This table reports the band gaps of 9 crystals that contain germanium, calculated with rev-vdW-DF2 using VASP. All crystal structures were relaxed beforehand with r2SCAN+rVV10. Unlike the other columns, the mean atomic mass comes from the formula alone, not from the calculations.

```
crystal     structure  band gap (eV)  mean atomic mass (u)
MgGeSn4O6        Pmm2            0.2                  55.6
MgGe3Sn2O6       Pmm2            0.8                  48.0
MgGe4SnO6        Pmm2            0.4                  44.1
ZnGe4PbN2       P-6m2            0.0                  73.9
Ga3InGeTe7       P3m1            0.0                 107.5
HfTi2GeO8        Pmm2            2.2                  39.6
Ga3GeBiTe7       P3m1            0.0                 115.3
MgGe5O6          Pmm2            0.6                  40.3
GeBiSbTe4         R3m            0.3                 130.5
```

- The 5 crystals that contain oxygen have a mean band gap of 0.8 eV, compared with 0.1 eV for the rest.
- In most cases, a larger band gap goes together with a lower mean atomic mass.
- One deviation concerns GeBiSbTe4 and ZnGe4PbN2, where the band gap is larger for GeBiSbTe4 (0.3 eV, compared with 0.0 eV for ZnGe4PbN2) but the mean atomic mass of GeBiSbTe4 (130.5 u) is higher than that of ZnGe4PbN2 (73.9 u).